### Density, formation energy, band gap and mean nearest-neighbour distance for a set of crystals that contain selenium

Here are the density, formation energy, band gap and mean nearest-neighbour distance I calculated for 6 crystals that contain selenium, using PBE as implemented in VASP. Since PBE usually gives volumes slightly larger than measured, the densities it gives are slightly too low.

| crystal | structure | density (g/cm³) | formation energy (eV/atom) | band gap (eV) | mean nearest-neighbour distance (Å) |
|---|---|---|---|---|---|
| Sn3PbSeS3 | P4/mmm | 5.8 | -0.4197 | 0.00 | 2.972 |
| Cs2Pd3Se4 | Fmmm | 5.4 | -0.7574 | 1.03 | 2.779 |
| InAgSe2 | I-42d | 5.5 | -0.4252 | 0.00 | 2.654 |
| BaLi2SnSe4 | P-42c | 4.2 | -1.0258 | 0.73 | 2.643 |
| TiSe2 | P4_2/nmc | 5.3 | -0.7567 | 0.00 | 2.575 |
| Ba2SeS3 | P1 | 4.0 | -1.4334 | 1.16 | 2.529 |

The mean nearest-neighbour distance follows the density fairly well, in the sense that crystals whose density is higher mostly have a larger mean nearest-neighbour distance too. Not every pair fits, though. InAgSe2 has a density of 5.5 g/cm³ and Cs2Pd3Se4 one of 5.4 g/cm³, so InAgSe2 is the one with the higher density, and still its mean nearest-neighbour distance of 2.654 Å is smaller than the 2.779 Å of Cs2Pd3Se4. Of all the crystals in the table, Sn3PbSeS3 has the largest mean nearest-neighbour distance, at 2.972 Å, while Ba2SeS3 has the smallest, at 2.529 Å.